## Band gaps for a set of crystals of space group I-4m2 that contain oxygen

The values in the table below are the band gaps of 15 crystals of space group I-4m2 that contain oxygen, calculated with LDA using GPAW. I should add that the structures used here had already been relaxed with PBEsol. The mean atomic mass in the table is not a result of the calculations but follows directly from the formula.

```
crystal     band gap (eV)  mean atomic mass (u)
TiWO4               0.000                    49
SnSiO4              1.954                    35
YV2BiO8             2.580                    44
NbInGe2O8           3.112                    40
ZrSiO4              3.115                    31
ZrTiSi2O8           2.466                    27
BaSrCu4O4           1.638                    54
ScTaSi2O8           3.595                    34
MgZn2O3             1.417                    34
ScTaGe2O8           3.741                    42
ZrNbSi2O8           0.000                    31
Hf2SiGeO8           4.783                    49
HfTiSi2O8           2.622                    34
Hf2SiSnO8           3.418                    53
ScTaSiGeO8          3.736                    38
```

The mean band gap is 3.843 eV for the 4 crystals that contain germanium and 2.073 eV for all the others. The mean atomic mass and the band gap do not seem to be connected in any obvious way here.

Calculations of this kind don't show whether all of these crystals can actually be made, and some of them exist only on paper.